For 12 crystals that contain hafnium the table gives density, formation energy and mean nearest-neighbour distance. The numbers were calculated with SevenNet-0, run in SevenNet 0.13.0. The mean atomic mass is not a calculated result. It follows directly from the formula.

```
crystal    structure  density (g/cm³)  formation energy (eV/atom)  mean atomic mass (u)  mean nearest-neighbour distance (Å)
HfRuN2         P-6m2           11.544                      -0.483                  76.9                               2.2093
HfCdN2          P3m1            9.586                      -0.789                  79.7                               2.1834
HfTiTaO6        Imm2            9.007                      -2.976                  55.9                               2.1278
Zr3HfC4        Pm-3m            7.973                      -0.893                  62.5                               2.3527
ScHfGa4         Pmma            7.824                      -0.458                  83.7                               2.6310
HfTiO4        I4_1/a            7.485                      -3.314                  48.4                               1.9075
ZrHf3Se8       P-42m            7.375                      -1.153                 104.9                               2.7069
Hf2TiGeO8         Cm            6.287                      -2.904                  50.5                               1.9127
LaScHf2O7       C2/c            5.944                      -3.465                  59.3                               2.0208
Ca2ZrHfO6       I4/m            5.528                      -3.299                  44.6                               2.1590
ZrHfS4        P4/mmm            5.422                      -1.384                  66.3                               2.6984
HfTi3O8         C222            5.032                      -3.198                  37.5                               1.9577
```

A higher mean atomic mass usually comes with a higher formation energy here, with some exceptions. ZrHf3Se8 breaks this: its mean atomic mass is higher than that of HfRuN2, 104.9 u against 76.9 u, yet its formation energy is lower, -1.153 eV/atom against -0.483 eV/atom. ScHfGa4 has the highest formation energy in the table, -0.458 eV/atom, while LaScHf2O7 has the lowest, -3.465 eV/atom.